Minimum direct gap, effective hole mass and mean nearest-neighbour distance across crystals of space group C2/m, as calculated

VASP 6.6.1 calculations at the r2SCAN level supplied the minimum direct gap, effective hole mass and mean nearest-neighbour distance of the 7 crystals of space group C2/m collected here.

```
crystal,minimum direct gap (eV),hole mass (mₑ),mean nearest-neighbour distance (Å)
Mg2As2O7,4.2,1.388,1.7521
HfCdO3,3.4,1.569,2.0603
ZrGe3O8,2.7,1.550,1.9095
Ba2CuAg3O4,2.0,0.844,2.0966
Mg2TaN3,1.9,0.513,2.1287
YInN2,1.8,0.629,2.3329
SrCaCd4As4,0.7,0.130,2.7927
```

A larger minimum direct gap generally goes with a smaller mean nearest-neighbour distance here, although individual crystals may not follow it. HfCdO3 and ZrGe3O8 do not fit the pattern. The minimum direct gap of HfCdO3, 3.4 eV, is larger than that of ZrGe3O8, 2.7 eV, but its mean nearest-neighbour distance is larger: 2.0603 Å versus 1.9095 Å. No other crystal in the table reaches the mean nearest-neighbour distance of SrCaCd4As4, 2.7927 Å, and none falls below that of Mg2As2O7, 1.7521 Å.